# Computed degree of spin polarisation near the Fermi level and net spin moment per atom of selected crystals of three elements

Using Quantum ESPRESSO with revPBE, the degree of spin polarisation near the Fermi level and net spin moment per atom of 16 crystals of three elements were calculated, and they are listed in the following table. All structures used here had first been relaxed with PBE.

| crystal | degree of spin polarisation (%) | net moment per atom (μB) |
|---|---|---|
| Mn3CrO6 (R3) | 98.6 | 0.300 |
| FePbO2 (P4/mmm) | 73.3 | 0.791 |
| Co4AgRh (P-6) | 67.1 | 1.329 |
| AlCo6Mo (P-6m2) | 66.0 | 0.618 |
| SrRuO3 (Imma) | 54.1 | 0.380 |
| LaFeO3 (cubic perovskite) | 52.0 | 0.654 |
| ScFePd (Imma) | 42.1 | 0.715 |
| Co2NiIr (Pmm2) | 35.7 | 1.171 |
| NbCrC2 (R-3m) | 30.0 | 0.430 |
| AlNi6Ru (P4/mmm) | 24.3 | 0.485 |
| FeCo2Te4 (C2/m) | 21.4 | 0.239 |
| MnNiH4 (Cmmm) | 20.7 | 0.560 |
| ZrCrN2 (P-6m2) | 20.1 | 0.741 |
| V3CrO6 (R3) | 10.8 | 0.123 |
| Co2NiRu (Pmm2) | 9.3 | 1.016 |
| AlFe2B2 (Cmmm) | 2.6 | 0.527 |

Among these crystals, the degree of spin polarisation near the Fermi level is highest for Mn3CrO6 (98.6 %) and lowest for AlFe2B2 (2.6 %). Comparing the degree of spin polarisation near the Fermi level with the net spin moment per atom across the table reveals no clear pattern. Grouping the crystals shows that the 5 which contain oxygen reach a mean degree of spin polarisation near the Fermi level of 57.8 %, against 30.8 % for the others.